Sheets that contain zirconium: band gap and mean nearest-neighbour distance

This entry collects calculated values of the band gap and mean nearest-neighbour distance for 13 sheets that contain zirconium. All calculations were carried out in Quantum ESPRESSO at the LDA level.

| crystal | form | band gap (eV) | mean nearest-neighbour distance (Å) |
|---|---|---|---|
| ZrHfN2Cl2 | single layer | 2.12 | 2.2992 |
| ZrHfS6 | single layer | 0.84 | 2.3236 |
| ZrS3 | single layer | 0.90 | 2.3286 |
| ZrHfBr2N2 | single layer | 1.79 | 2.3528 |
| ZrHfI2N2 | single layer | 0.73 | 2.4269 |
| ZrS2 | 5 layers | 0.66 | 2.5324 |
| ZrHfSe10 | single layer | 0.00 | 2.5333 |
| ZrPtSe4 | single layer | 0.00 | 2.5455 |
| ZrSeS | 4 layers | 0.32 | 2.5717 |
| Zr2Se3S | single layer | 0.30 | 2.5878 |
| ZrSe2 | single layer | 0.26 | 2.6547 |
| ZrSnSe4 | single layer | 0.00 | 2.6627 |
| ZrTe2 | 5 layers | 0.00 | 2.8608 |

With 2.8608 Å, ZrTe2 shows the largest mean nearest-neighbour distance of the set, while ZrHfN2Cl2, with 2.2992 Å, shows the smallest. A tendency can be seen for the mean nearest-neighbour distance to be smaller in those crystals whose band gap is larger. One departure from this pattern concerns Zr2Se3S and ZrHfSe10. The band gap of Zr2Se3S is larger (0.30 eV against 0.00 eV), while its mean nearest-neighbour distance is larger (2.5878 Å against 2.5333 Å).